Calculations with vdW-DF in SIESTA have given us the minimum direct gap and effective hole mass of 12 crystals of four elements, which are set out in the table below. The structures used here were relaxed beforehand with PBE.

| crystal | structure | minimum direct gap (eV) | hole mass (mₑ) |
|---|---|---|---|
| Y4MgZnSe8 | F-43m | 0.9 | 0.4 |
| LiTa2HO6 | R3 | 3.7 | 2.4 |
| La2YScO6 | P3m1 | 3.7 | 2.9 |
| YSc2InN4 | I-4m2 | 0.9 | 0.3 |
| YSc2AlN4 | I4/mmm | 0.5 | 0.4 |
| MgCdGe2O6 | R3 | 2.4 | 2.4 |
| Li2SbH2Cl | Pm | 0.8 | 0.5 |
| Y3Sc2AlN6 | P2/m | 0.4 | 0.4 |
| YScBi2O6 | P3m1 | 2.1 | 0.6 |
| LiTa2AgO6 | Cmmm | 1.7 | 0.9 |
| CuAgHgI4 | P222 | 0.8 | 0.6 |
| Zn3Ge3P4Cl4 | Imm2 | 0.4 | 0.5 |

The 5 crystals that contain oxygen have a mean minimum direct gap of 2.7 eV, against 0.7 eV for the remaining ones. In most cases, the crystals whose effective hole mass is larger are also those whose minimum direct gap is larger. Against this trend, Zn3Ge3P4Cl4 combines a larger effective hole mass than YSc2InN4 (0.5 mₑ versus 0.3 mₑ) with a minimum direct gap that is smaller (0.4 eV versus 0.9 eV). Not all of the crystals considered here are necessarily accessible in practice, as calculations of this kind cannot show that, and some exist only on paper.